# Maximum gap near the Fermi level and maximum atomic spin moment across point defects in crystals that contain oxygen

For 9 point defects in crystals that contain oxygen, the maximum gap near the Fermi level and maximum atomic spin moment were calculated with PBE. The calculations were run in VASP 6.6.1, and the results are collected in the table below.

| crystal | crystal structure | defect | max. gap near the Fermi level (eV) | max. spin moment of an atom (μB) |
|---|---|---|---|---|
| ZrO2 | Ccce | La-doped, +1.5% biaxial strain in the (110) plane, cell of 24 atoms | 4.048 | 0.08 |
| Zn2SiO4 | I-42d | Ga-doped, cell of 28 atoms | 2.348 | 0.12 |
| SiO2 | I-42d | Ga-doped, +1% biaxial strain in the (001) plane, cell of 24 atoms | 5.225 | 0.13 |
| Zr3HfO8 | Amm2 | Li interstitial, cell of 25 atoms | 3.617 | 0.14 |
| Zn2GeSnO6 | R3 | Zn-on-Ge antisite, cell of 40 atoms | 1.256 | 0.14 |
| MgZnO2 | Cmmm | Mg vacancy, cell of 31 atoms | 1.928 | 0.30 |
| Mg2ZnO3 | P-3m1 | N-doped, cell of 24 atoms | 2.218 | 0.38 |
| MgZn3O4 | Cm | Cu-doped, cell of 32 atoms | 0.415 | 0.57 |
| Zr3GeO8 | I-42m | 8.33% V | 1.914 | 0.93 |

The maximum gap near the Fermi level ranges from 0.415 eV for Cu-doped MgZn3O4 to 5.225 eV for Ga-doped SiO2. Where the maximum atomic spin moment is larger, the maximum gap near the Fermi level is mostly smaller. N-doped Mg2ZnO3 and the Zn-on-Ge antisite in Zn2GeSnO6 run against this tendency. N-doped Mg2ZnO3 has the larger maximum atomic spin moment (0.38 μB against 0.14 μB), yet its maximum gap near the Fermi level is larger (2.218 eV against 1.256 eV). A mean maximum gap near the Fermi level of 1.633 eV is found for the 5 crystals that contain zinc. The rest of the table gives a mean of 3.701 eV.